Computed volume per atom and effective electron mass, crystals that contain sulfur

Calculations with r2SCAN+D3(BJ)-ATM in the unnamed code gave the volume per atom and effective electron mass of the 10 crystals that contain sulfur in this table.

```
crystal       structure  volume per atom (Å³)  electron mass (mₑ)
Cu2S           P4_32_12                 14.35               0.291
ZrS2               Pnma                 17.93               0.766
ZnS              P6_3mc                 19.36               0.199
SeC2S2N2           Pnma                 19.40               0.788
Ga4Cu2P2SeS3         C2                 19.45               0.166
TeH2C6S2I2          P-1                 20.04               0.661
As4S3O3              C2                 20.64               0.587
GeSeS              P3m1                 21.51               0.388
Ag8S3O            F-43m                 23.69               0.386
As2SeSBrCl           Pm                 24.33               0.410
```

The effective electron mass ranges from 0.166 mₑ for Ga4Cu2P2SeS3 to 0.788 mₑ for SeC2S2N2. Across this table, effective electron mass and volume per atom vary without a clear connection.